**Table of germanium-doped crystals that contain carbon with their computed change in volume per atom, substitution energy and distance to the site's neighbours**

The table below lists 12 germanium-doped crystals that contain carbon with their change in volume per atom, substitution energy and distance to the site's neighbours. All of these values come from MACE-MPA-0 calculations run in MACE 0.3.16.

| crystal | crystal structure | defect | change in volume (%) | substitution energy (eV) | mean distance to neighbours (Å) |
|---|---|---|---|---|---|
| Ca3TiBi2C | P-6m2 | Ge-doped, cell of 28 atoms | -1.3 | 0.42 | 3.467 |
| Y3TlC | Pm-3m | Ge-doped, cell of 40 atoms | -0.6 | -0.32 | 3.438 |
| Nb2GaC | P6_3/mmc | Ge-doped, cell of 32 atoms | -0.4 | 0.07 | 2.996 |
| Nb2AsC | P6_3/mmc | Ge-doped, cell of 32 atoms | 0.0 | 0.38 | 2.715 |
| SiPbC2 | P-4m2 | Ge-doped, cell of 32 atoms | 0.6 | 1.18 | 2.011 |
| Si5SnC6 | P31m | Ge-doped, cell of 36 atoms | 0.9 | 1.21 | 2.006 |
| SiC | P6_3mc | Ge-doped, cell of 32 atoms | 0.9 | 1.38 | 1.966 |
| Si4SnC5 | Cm | Ge-doped, cell of 30 atoms | 1.0 | 1.21 | 1.997 |
| CaC2 | C2/m | Ge-doped, cell of 72 atoms | 1.3 | 2.50 | 1.764 |
| TiTa3Al2C2 | P3m1 | Ge-doped, cell of 32 atoms | 3.6 | 4.77 | 2.409 |
| TiTa2C3 | P-3m1 | Ge-doped, cell of 24 atoms | 4.7 | 4.08 | 2.423 |
| SnC3O8 | C2 | Ge-doped, cell of 24 atoms | 12.1 | -2.64 | 1.772 |

The distance to the site's neighbours spans from 1.764 Å for Ge-doped CaC2 up to 3.467 Å for Ge-doped Ca3TiBi2C. The distance to the site's neighbours and the change in volume per atom mostly pull in opposite directions here. Where the distance to the site's neighbours is larger, the change in volume per atom is usually smaller. Not every pair fits. For Ge-doped TiTa2C3 the distance to the site's neighbours is 2.423 Å and for Ge-doped SiC it is 1.966 Å, so Ge-doped TiTa2C3 is ahead there. Its change in volume per atom, however, is larger: 4.7 % for Ge-doped TiTa2C3, 0.9 % for Ge-doped SiC. Ge-doped CaC2 and Ge-doped SnC3O8 have nearly the same distance to the site's neighbours, 1.764 Å and 1.772 Å, but their change in volume per atom differs clearly: 1.3 % against 12.1 %. Group the crystals into those that contain tin, 3 of them, and the others. The mean distance to the site's neighbours is 1.925 Å for the first group and 2.577 Å for the second. The defects are neutral, and their energies are for atoms exchanged with the pure elements.